### Crystals that contain zinc: Debye temperature, longitudinal speed of sound, elastic constant C13 and formation energy

We worked through 6 crystals that contain zinc in VASP, computing the Debye temperature, longitudinal speed of sound, elastic constant C13 and formation energy of each with PBEsol, and the results went into the table below.

| crystal | structure | elastic Debye temperature (K) | longitudinal speed of sound (km/s) | C13 (GPa) | formation energy (eV/atom) |
|---|---|---|---|---|---|
| Zn4TeS3 | P3m1 | 302.0 | 4.78 | 40 | -0.650 |
| YZnAgP2 | P3m1 | 340.1 | 5.12 | 58 | -0.715 |
| ZnCd5Se3S3 | P3m1 | 210.5 | 3.97 | 41 | -0.599 |
| MgZn2Te3 | P-3m1 | 228.5 | 3.81 | 44 | -0.352 |
| ZnCdSe2 | R3m | 218.1 | 3.90 | 39 | -0.588 |
| Zn2CdTe2Se | I-4m2 | 208.6 | 3.70 | 42 | -0.443 |

MgZn2Te3 stood out with the highest formation energy of the set, -0.352 eV/atom, and YZnAgP2 with the lowest formation energy, -0.715 eV/atom. There was a rough trend the other way round: a higher longitudinal speed of sound tended to come with a lower formation energy. MgZn2Te3 and Zn2CdTe2Se were among the cases that broke the trend. With 3.81 km/s, MgZn2Te3 had a longitudinal speed of sound that was higher than the 3.70 km/s of Zn2CdTe2Se, and still its formation energy of -0.352 eV/atom was higher than the -0.443 eV/atom of Zn2CdTe2Se. Averaged over the 3 crystals that contain tellurium, the formation energy came to -0.482 eV/atom, and over the rest to -0.634 eV/atom.